In this section I turn to 13 point defects in crystals that contain molybdenum. Their maximum shift of a host atom and defect formation energy, as listed below, come from calculations with PET-OMat-S that I carried out in UPET.

```
crystal     crystal structure                                                      defect  max. shift of a host atom (Å)  defect formation energy (eV)
CrAlMoC                P6_3mc                         Al-on-Mo antisite, cell of 32 atoms                           0.03                         0.776
TiNbMo2                  C2/m                            C interstitial, cell of 33 atoms                           0.40                        -0.288
Ti2MoSi2               P4/mbm                         Ti-on-Mo antisite, cell of 40 atoms                           0.02                        -0.218
MoN                  P6_3/mmc                            H interstitial, cell of 33 atoms                           0.10                         1.814
WMo3                   P4/mmm                            H interstitial, cell of 33 atoms                           0.08                         0.533
MoB4                     Immm                                Mo vacancy, cell of 39 atoms                           0.09                         3.343
TiMoN2                  P-3m1                                Mo vacancy, cell of 35 atoms                           0.25                         1.296
WMo3Si4Ge4               P4mm  W-on-Mo antisite (next to 5 Ge and 5 Si), cell of 24 atoms                           0.01                         0.523
NiMoP2               P6_3/mmc                         Ni-on-Mo antisite, cell of 32 atoms                           0.05                         1.746
YNbMo4                  F-43m                                Mo vacancy, cell of 23 atoms                           0.13                         2.555
Ti3Al8Mo                 Imm2                  Al vacancy (site 1 of 8), cell of 23 atoms                           0.09                         1.770
MoSi2C3                  P3m1            C-on-Si antisite (site 1 of 4), cell of 48 atoms                           0.23                         3.674
WMoSe4                      –                         Mo vacancy, sheet, cell of 35 atoms                           0.06                         4.588
```

Of the crystals in the table, the Mo vacancy in WMoSe4 has the highest defect formation energy, 4.588 eV, and the C interstitial in TiNbMo2 the lowest, -0.288 eV. I have looked for a pattern linking maximum shift of a host atom and defect formation energy in these data and found none that is clear. Averaged over the 4 crystals that contain titanium, the defect formation energy is 0.640 eV. For the remaining crystals the mean is 2.172 eV.

The defect energies here assume that any atom added or removed is exchanged with its pure element. The defects themselves are neutral.